Mean nearest-neighbour distance and maximum atomic spin moment for crystals that contain silicon

We calculated the mean nearest-neighbour distance and maximum atomic spin moment of 6 crystals that contain silicon with PBE, using the unnamed code. The values are collected below. The mean atomic mass is not a calculated result. It follows from the formula.

\begin{tabular}{lrrr}
\hline
crystal & mean atomic mass (u) & mean nearest-neighbour distance (Å) & max. spin moment of an atom (μB) \\
\hline
Cu4SiGeO8 (I-4) & 34.5 & 1.79 & 0.596 \\
AlCo4SiO8 (F-43m) & 29.9 & 1.81 & 2.614 \\
FeCo3Si3Ge (R3) & 48.7 & 2.32 & 0.497 \\
CoSi (CsCl type) & 43.5 & 2.41 & 0.620 \\
Co2RuSi (Heusler) & 61.8 & 2.50 & 1.465 \\
La2Fe3Ru3Si4 (P2/m) & 71.7 & 2.51 & 1.534 \\
\hline
\end{tabular}

There is a general tendency for the mean atomic mass to be higher in crystals where the mean nearest-neighbour distance is larger. AlCo4SiO8 and Cu4SiGeO8 break the pattern. AlCo4SiO8 has the larger mean nearest-neighbour distance, 1.81 Å to 1.79 Å, but its mean atomic mass is lower, 29.9 u to 34.5 u. The largest mean nearest-neighbour distance in the table belongs to La2Fe3Ru3Si4 (2.51 Å), the smallest to Cu4SiGeO8 (1.79 Å).